## Crystals of space group Immm that contain gallium, lattice parameter c, net spin moment per atom outside the frozen 4f shells and lattice parameter b

I ran PBE+U calculations in VASP on 7 crystals of space group Immm that contain gallium to get their lattice parameter c, net spin moment per atom outside the frozen 4f shells and lattice parameter b. The table gives the results.

| crystal | c (Å) | net moment per atom, without frozen 4f (μB) | b (Å) |
|---|---|---|---|
| Gd2ErGa8Ni3 | 12.045 | 1.03 | 9.69 |
| Eu2TmGa9Pt2 | 12.707 | 1.02 | 10.04 |
| Eu2TmGa8Ir3 | 12.891 | 1.00 | 9.68 |
| GdHo2Ga9Ni2 | 12.136 | 0.52 | 9.84 |
| Pr2GdGa12 | 13.888 | 0.49 | 10.68 |
| PrEu2Al7Ga4 | 13.335 | 0.00 | 9.99 |
| Gd2TmGa8Ag3 | 13.039 | 0.00 | 9.57 |

Where the net spin moment per atom outside the frozen 4f shells is larger, the lattice parameter c tends to be smaller, with some exceptions. Compare Pr2GdGa12 with Gd2TmGa8Ag3: the first has the larger net spin moment per atom outside the frozen 4f shells (0.49 μB against 0.00 μB) and still the larger lattice parameter c (13.888 Å against 13.039 Å).